**Computed ionisation energy, surface energy and minimum direct gap for films that contain arsenic**

The table below lists the ionisation energy, surface energy and minimum direct gap of 11 films that contain arsenic, calculated with PBEsol in GPAW 26.7.0 with local orbitals.

```
crystal           crystal structure    film  ionisation energy (eV)  surface energy (J/m²)  minimum direct gap (eV)
AsP(11-20)                      R3m   5.4 Å                     5.0                    0.8                      0.6
MgAs2O6(100)               P4_2/mnm   6.7 Å                     8.3                    0.7                      2.0
Ga2InAs3(11-20)                P3m1   6.2 Å                     4.9                    0.7                      0.6
GaAlAs2(11-20)                 P3m1   4.0 Å                     5.5                    0.6                      1.9
AlGaSbAs(11-20)                 R3m   8.4 Å                     4.8                    0.6                      1.0
InAs(110)               zinc blende  12.9 Å                     4.8                    0.6                      0.6
AlInSbAs(11-20)                P3m1   6.5 Å                     5.0                    0.6                      1.0
In3Sb2As(010)                  Imm2   6.8 Å                     4.7                    0.5                      0.7
AlGa2BAs4(11-20)               P3m1   9.6 Å                     4.9                    0.5                      1.0
In2SbAs(11-20)                 P3m1   4.4 Å                     5.0                    0.4                      1.6
Zn2AsI(11-20)                  P3m1   4.2 Å                     5.7                    0.3                      3.1
```

- Among these crystals, MgAs2O6(100) shows the highest ionisation energy (8.3 eV), while In3Sb2As(010) shows the lowest (4.7 eV).
- Across the table, the minimum direct gap is usually larger where the ionisation energy is higher.
- Compared with AlGaSbAs(11-20), AsP(11-20) has a higher ionisation energy (5.0 eV versus 4.8 eV) but a smaller minimum direct gap (0.6 eV versus 1.0 eV), contrary to the general pattern.